# Distance to the site's neighbours and change in volume per atom across antimony-doped crystals

For 12 antimony-doped crystals, we calculated the distance to the site's neighbours and change in volume per atom with PET-OMat-S, using UPET, and collect the results here.

| crystal | crystal structure | defect | mean distance to neighbours (Å) | change in volume (%) |
|---|---|---|---|---|
| Ba2CoWO6 | Fm-3m | Sb-doped, cell of 40 atoms | 2.216 | 3.687 |
| SiC | Cm | Sb-doped, cell of 24 atoms | 2.100 | 3.601 |
| CuAsS | Pnma | Sb-doped, cell of 24 atoms | 2.612 | 1.857 |
| Zr3SiO8 | Cmmm | Sb-doped, cell of 24 atoms | 2.142 | 0.565 |
| Si4GeSn3 | P2 | Sb-doped, cell of 32 atoms | 2.726 | 0.171 |
| Zn3Cd2Te2S3 | R3m | Sb-doped, cell of 40 atoms | 2.633 | -0.043 |
| FeTe2 | Pnnm | Sb-doped, cell of 24 atoms | 2.580 | -0.341 |
| Sc2BiP | P6_3/mmc | Sb-doped, cell of 32 atoms | 3.022 | -0.450 |
| PbS2 | Ibam | Sb-doped, +1% biaxial strain in the (100) plane, cell of 24 atoms | 2.988 | -0.489 |
| Pb6Te5Se | C2/m | Sb-doped, cell of 24 atoms | 3.174 | -0.502 |
| CuBi | NiAs type | Sb-doped, cell of 32 atoms | 2.763 | -0.573 |
| Mn3Cd2Te5 | R3m | Sb-doped, cell of 30 atoms | 2.735 | -0.899 |

The largest change in volume per atom in the table belongs to Sb-doped Ba2CoWO6 (3.687 %), the smallest to Sb-doped Mn3Cd2Te5 (-0.899 %). On the whole, entries whose change in volume per atom is larger show a smaller distance to the site's neighbours.

Despite a change in volume per atom of -0.450 %, larger than the -0.899 % of Sb-doped Mn3Cd2Te5, Sb-doped Sc2BiP has a distance to the site's neighbours of 3.022 Å, which is larger than the 2.735 Å of Sb-doped Mn3Cd2Te5. Sb-doped Si4GeSn3 is another exception: its change in volume per atom of 0.171 % is larger than the -0.341 % of Sb-doped FeTe2, yet its distance to the site's neighbours of 2.726 Å is larger than the 2.580 Å of Sb-doped FeTe2.